## Results for films that contain molybdenum: calculated density of states near the Fermi level and work function

For each of 9 films that contain molybdenum, the density of states near the Fermi level and work function given in the table were obtained from LDA calculations carried out with GPAW. The calculations were performed on structures that had been relaxed with r2SCAN beforehand.

```
crystal	crystal structure	film	DOS within 0.2 eV of the Fermi level (states/eV per atom)	work function (eV)
TiMoN(110)	I4_1md	5.9 Å	0.98	3.838
Ti2MoSi6(001)	C222	6.5 Å	0.88	3.906
W6Mo(100)	C2/m	9.0 Å	0.75	4.499
AlMoB(001)	Cmcm	4.6 Å	0.68	4.582
RuMoSi(110)	half-Heusler	10.2 Å	0.68	4.704
TiMoP2(010)	Imm2	8.2 Å	0.67	4.803
MoP(11-20)	WC type	9.6 Å	0.93	4.813
LiMoC2(11-20)	R-3m	9.2 Å	0.40	4.866
MoB2(10-11)	P6/mmm	10.2 Å	0.38	5.206
```

The largest work function in the table belongs to MoB2(10-11), with 5.206 eV. At the other end of the range lies TiMoN(110), with 3.838 eV. In the majority of cases, the crystals of higher density of states near the Fermi level are those of smaller work function. MoP(11-20) and AlMoB(001) go against this tendency. MoP(11-20) has the higher density of states near the Fermi level of the two (0.93 states/eV per atom against 0.68 states/eV per atom). Yet its work function is larger: 4.813 eV against 4.582 eV. The 3 crystals that contain titanium have a mean work function of 4.182 eV, compared with 4.778 eV for the remaining ones.